Results for crystals of space group Amm2: volume per atom, effective electron mass and formation energy

The table lists the volume per atom, effective electron mass and formation energy of 14 crystals of space group Amm2, calculated with PBEsol in VASP.

| crystal | volume per atom (Å³) | electron mass (mₑ) | formation energy (eV/atom) |
|---|---|---|---|
| CsK5S6 | 31.049 | 0.502 | -0.955 |
| Mg7ZnTe2Se6 | 27.255 | 0.175 | -1.028 |
| Zn4Te3Se | 26.529 | 0.089 | -0.448 |
| MgZn2CdSe4 | 26.060 | 0.117 | -0.722 |
| MgCd3Se2S2 | 25.908 | 0.117 | -0.762 |
| Ag2Bi2TeSCl4 | 25.506 | 0.319 | -0.584 |
| Li6SbAs | 17.487 | 0.272 | -0.667 |
| PbZrO3 | 14.476 | 0.341 | -2.568 |
| TlSbF8 | 13.787 | 0.372 | -2.030 |
| Cd2SeSO8 | 13.779 | 0.403 | -1.189 |
| Sr2ZrTiO6 | 12.995 | 0.638 | -3.300 |
| NaLiTa2O6 | 12.296 | 0.456 | -2.696 |
| MgCdS2O8 | 11.821 | 0.477 | -1.730 |
| ZnCdGe4O10 | 11.301 | 0.209 | -1.563 |

CsK5S6 has the largest volume per atom in the table, 31.049 Å³, and ZnCdGe4O10 the smallest, 11.301 Å³. As a rule, the volume per atom is larger for the crystals whose formation energy is higher.

Ag2Bi2TeSCl4 departs from the tendency relative to CsK5S6: a higher formation energy (-0.584 eV/atom against -0.955 eV/atom) with a smaller volume per atom (25.506 Å³ against 31.049 Å³). Another deviation occurs between Li6SbAs and Mg7ZnTe2Se6. The formation energy is higher for Li6SbAs (-0.667 eV/atom) than for Mg7ZnTe2Se6 (-1.028 eV/atom), whereas the volume per atom is smaller for Li6SbAs (17.487 Å³) than for Mg7ZnTe2Se6 (27.255 Å³). For the 6 crystals that contain oxygen, the mean volume per atom is 12.778 Å³, compared with 24.198 Å³ for the others.